This table collects 9 films with (0001) faces. Their mean nearest-neighbour distance and surface energy were calculated with MACE at the MACE-MPA-0 level.

```
crystal      crystal structure    film  mean nearest-neighbour distance (Å)  surface energy (J/m²)
Mg3Sn(0001)           P6_3/mmc  10.3 Å                               3.1389                   0.46
In2O3(0001)               R-3c  12.3 Å                               2.1115                   1.15
Zr(0001)                   hcp  15.4 Å                               3.1177                   1.46
Al2O3(0001)               R-3c   4.3 Å                               1.7481                   1.70
Ti(0001)                   hcp  16.2 Å                               2.8246                   1.87
TiNi3(0001)           P6_3/mmc   6.2 Å                               2.5285                   1.89
CoNi3(0001)           P6_3/mmc   8.0 Å                               2.4364                   2.17
Co(0001)                   hcp   8.0 Å                               2.4271                   2.27
WMo2(0001)           CdI2 type  10.9 Å                               2.6492                   3.30
```

If you sort by mean nearest-neighbour distance, Mg3Sn(0001) comes out on top with 3.1389 Å, while Al2O3(0001) sits at the bottom with 1.7481 Å. The surface energy does not follow the mean nearest-neighbour distance in any obvious pattern within this set.